**Properties of crystals of space group P6_3/mmc that contain gold: volume per atom and band gap**

This table contains volume per atom and band gap of 6 crystals of space group P6_3/mmc that contain gold, computed at the r2SCAN level with VASP.

```
crystal  volume per atom (Å³)  band gap (eV)
Cs3AuTe                  63.6            2.3
Cs3AuSe                  55.4            2.1
Cs3AuS                   51.3            2.0
AgAu2                    17.8            0.0
TiAlAu                   16.2            0.0
GaAuO2                   12.1            0.2
```

The band gap increases steadily down the group in the series Cs3AuS 2.0 eV, Cs3AuSe 2.1 eV, Cs3AuTe 2.3 eV, in which only one element is varied. Crystals with a larger volume per atom mostly have a larger band gap as well. An exception is seen for AgAu2 and GaAuO2: AgAu2 has the larger volume per atom of the two (17.8 Å³ against 12.1 Å³), yet its band gap is smaller (0.0 eV against 0.2 eV). The mean band gap is 2.1 eV for the 3 crystals that contain caesium and 0.1 eV for all others.